Table of density, minimum direct gap and mean nearest-neighbour distance for crystals that contain yttrium

I calculated the density, minimum direct gap and mean nearest-neighbour distance of 8 crystals that contain yttrium with r2SCAN, using the unnamed code, and the values are collected in the table below.

| crystal | structure | density (g/cm³) | minimum direct gap (eV) | mean nearest-neighbour distance (Å) |
|---|---|---|---|---|
| YIn4N5 | C2/m | 7.877 | 1.0 | 2.3022 |
| YMg2TaO6 | P4/mmm | 4.963 | 1.3 | 2.1265 |
| YScGaN3 | C2/c | 5.666 | 1.5 | 2.1752 |
| Y3InN4 | R-3m | 6.433 | 1.8 | 2.4097 |
| Y4AlGaN6 | Cm | 4.840 | 2.4 | 2.0593 |
| LaY2GaO6 | P3m1 | 6.019 | 2.6 | 2.2123 |
| YScV2O8 | I-4 | 4.533 | 2.9 | 1.8159 |
| YNbO4 | I4_1/a | 5.502 | 4.5 | 1.9508 |

I get the largest mean nearest-neighbour distance for Y3InN4 (2.4097 Å) and the smallest mean nearest-neighbour distance for YScV2O8 (1.8159 Å). There is a loose tendency for crystals with a higher density to have a larger mean nearest-neighbour distance too. An exception I noticed is YIn4N5: its density of 7.877 g/cm³ is above the 6.433 g/cm³ of Y3InN4, but its mean nearest-neighbour distance, 2.3022 Å, is smaller than the 2.4097 Å I get for Y3InN4.